The table lists the Young's modulus and mean nearest-neighbour distance of 13 crystals of the Cu3Au type, calculated with r2SCAN in VASP.

```
crystal	Young's modulus (GPa)	mean nearest-neighbour distance (Å)
AlCu3	131.52	2.578
MnCu3	123.03	2.602
VRh3	420.43	2.672
TaRu3	355.88	2.742
NiAg3	87.74	2.800
ScGa3	108.36	2.884
InAg3	65.75	2.963
ScIn3	65.80	3.180
YIn3	73.13	3.265
ThSc3	80.71	3.353
LaIn3	78.41	3.367
Th3Sc	78.41	3.518
ThY3	56.79	3.592
```

The mean nearest-neighbour distance tends to fall as the Young's modulus rises. LaIn3 and InAg3 run against this tendency. LaIn3 has the higher Young's modulus, 78.41 GPa against 65.75 GPa, but its mean nearest-neighbour distance, 3.367 Å, is larger than the 2.963 Å of InAg3. Th3Sc and ScIn3 deviate too: the higher Young's modulus belongs to Th3Sc (78.41 GPa, against 65.80 GPa for ScIn3), but so does the larger mean nearest-neighbour distance (3.518 Å, against 3.180 Å). The Young's modulus ranges from 56.79 GPa for ThY3 to 420.43 GPa for VRh3. The Young's modulus increases at every step along ScIn3 65.80 GPa, YIn3 73.13 GPa, LaIn3 78.41 GPa, where only one element changes down a group.